## Formation energy, density and mean nearest-neighbour distance of crystals that contain silicon

The values below are calculated, not measured. They give the formation energy, density and mean nearest-neighbour distance of 13 crystals that contain silicon, from revPBE runs in SIESTA. Note one point about the mean atomic mass. It is taken from the formula, not calculated.

| crystal | structure | formation energy (eV/atom) | density (g/cm³) | mean nearest-neighbour distance (Å) | mean atomic mass (u) |
|---|---|---|---|---|---|
| NiPdSi | P6_3/mmc | -0.461 | 8.246 | 2.454 | 64.40 |
| GeSiO3 | cubic perovskite | -1.526 | 5.146 | 1.968 | 29.74 |
| Co2Pt2Si3Ge | Pm | -0.457 | 9.728 | 2.385 | 83.11 |
| CoNi2PtSi4 | Pm | -0.518 | 7.660 | 2.324 | 60.47 |
| Co3PdSi3Ge | Pm | -0.371 | 6.933 | 2.331 | 55.01 |
| TiPtSi | F222 | -0.584 | 9.674 | 2.628 | 90.34 |
| ZnInSiN3 | Cc | -0.465 | 5.572 | 1.876 | 41.72 |
| TiVSi4 | Amm2 | -0.393 | 4.190 | 2.498 | 35.19 |
| Si2GeO6 | C222 | -2.152 | 2.759 | 1.649 | 24.98 |
| In2SiGeO7 | C2/m | -1.772 | 5.034 | 1.805 | 40.21 |
| ZrV3Si2Ge2 | Pm | -0.297 | 5.953 | 2.519 | 55.69 |
| Ni3PdSi4 | Pm | -0.431 | 6.206 | 2.340 | 49.35 |
| Si2CO6 | C2 | -1.849 | 2.844 | 1.506 | 18.24 |

The mean nearest-neighbour distance is largest for TiPtSi (2.628 Å) and smallest for Si2CO6 (1.506 Å). As a rule, the mean atomic mass is higher where the mean nearest-neighbour distance is larger. The rule does not always hold. Among the departures from this tendency is TiVSi4. Its mean nearest-neighbour distance of 2.498 Å exceeds the 2.324 Å of CoNi2PtSi4, whereas its mean atomic mass (35.19 u) is lower than the 60.47 u found for CoNi2PtSi4. A further case does not fit either. For ZrV3Si2Ge2 the mean nearest-neighbour distance is 2.519 Å, and for Co2Pt2Si3Ge it is 2.385 Å. The mean nearest-neighbour distance of ZrV3Si2Ge2 is therefore larger. Its mean atomic mass, however, is lower: 55.69 u for ZrV3Si2Ge2 and 83.11 u for Co2Pt2Si3Ge. The mean nearest-neighbour distance is almost equal for NiPdSi (2.454 Å) and TiVSi4 (2.498 Å). The mean atomic mass is not: 64.40 u for NiPdSi, 35.19 u for TiVSi4.

These calculations do not show whether all of these crystals can be made. Some of them exist only on paper.